### Calculated lattice parameter c, band gap and mean nearest-neighbour distance for crystals of space group P31m that contain oxygen

Below are the lattice parameter c, band gap and mean nearest-neighbour distance of 10 crystals of space group P31m that contain oxygen. Each value comes from a PBEsol calculation carried out in the unnamed plane-wave code.

| crystal | c (Å) | band gap (eV) | mean nearest-neighbour distance (Å) |
|---|---|---|---|
| MgCd3Cu2O6 | 5.59 | 0.000 | 2.004 |
| MgCd3Co2O6 | 5.63 | 0.000 | 1.990 |
| MgZn2Cd3O6 | 5.61 | 0.282 | 2.016 |
| MgZn3Cd2O6 | 5.40 | 0.623 | 1.993 |
| Na6S5O | 5.21 | 0.852 | 2.267 |
| Mg2Zn3CdO6 | 5.24 | 1.196 | 1.980 |
| Mg3Zn2CdO6 | 5.23 | 1.279 | 1.990 |
| K3As5O9 | 5.71 | 2.989 | 1.904 |
| Rb3As5O9 | 5.83 | 3.011 | 1.937 |
| Cs3As5O9 | 6.07 | 3.106 | 1.965 |

Crystals with a larger band gap tend to have a smaller mean nearest-neighbour distance. One exception is Na6S5O, which has a larger band gap than MgCd3Co2O6 (0.852 eV against 0.000 eV) but a larger mean nearest-neighbour distance (2.267 Å against 1.990 Å). Another counterexample follows from comparing Cs3As5O9 with K3As5O9. Although the band gap of Cs3As5O9 is larger (3.106 eV against 2.989 eV), the mean nearest-neighbour distance of Cs3As5O9 is larger, with 1.965 Å compared with 1.904 Å for K3As5O9. Averaged over the 3 crystals that contain arsenic, the band gap comes to 3.035 eV. For the remaining crystals the mean is 0.605 eV.